# Mean nearest-neighbour distance, density and formation energy for a set of crystals that contain rhodium

For 9 crystals that contain rhodium, the mean nearest-neighbour distance, density and formation energy were calculated with SevenNet-l3i5 using SevenNet. The values are given below. Unlike the other columns, the mean atomic mass is taken from the formula rather than from the calculations.

<table>
<tr><th>crystal</th><th>structure</th><th>mean nearest-neighbour distance (Å)</th><th>mean atomic mass (u)</th><th>density (g/cm³)</th><th>formation energy (eV/atom)</th></tr>
<tr><td>InRh</td><td>CsCl type</td><td>2.8091</td><td>108.9</td><td>10.59</td><td>-0.446</td></tr>
<tr><td>RhIr3</td><td>I4/mmm</td><td>2.7334</td><td>169.9</td><td>19.48</td><td>-0.025</td></tr>
<tr><td>RhRu2</td><td>Immm</td><td>2.6789</td><td>101.7</td><td>12.05</td><td>0.059</td></tr>
<tr><td>RhRu5</td><td>P-3m1</td><td>2.6594</td><td>101.4</td><td>12.05</td><td>0.010</td></tr>
<tr><td>V2CrRh5</td><td>Amm2</td><td>2.6368</td><td>83.6</td><td>10.14</td><td>-0.314</td></tr>
<tr><td>Al4CoRhRu2</td><td>P4/mmm</td><td>2.5508</td><td>59.0</td><td>7.47</td><td>-0.806</td></tr>
<tr><td>MnRhGe</td><td>P-62m</td><td>2.5346</td><td>76.8</td><td>8.53</td><td>-0.404</td></tr>
<tr><td>RhGe</td><td>Pnma</td><td>2.4867</td><td>87.8</td><td>9.37</td><td>-0.563</td></tr>
<tr><td>MgRhP2</td><td>R3m</td><td>2.3000</td><td>47.3</td><td>3.80</td><td>-0.177</td></tr>
</table>

Of all entries, RhIr3 has the highest density, at 19.48 g/cm³, while MgRhP2 has the lowest density, at 3.80 g/cm³. Density and mean atomic mass follow each other loosely: the crystals with a higher density are mostly those with a higher mean atomic mass. An exception is found for RhRu5 and InRh: RhRu5 has the higher density of the two (12.05 g/cm³ against 10.59 g/cm³), yet its mean atomic mass is lower (101.4 u against 108.9 u). InRh is the less dense of the two even though its atoms are heavier. This is explained by the room they take up: the volume per atom is 17.1 Å³ for InRh against 14.0 Å³ for RhRu5. Since density is mean atomic mass divided by volume per atom, the larger volume more than offsets the heavier atoms.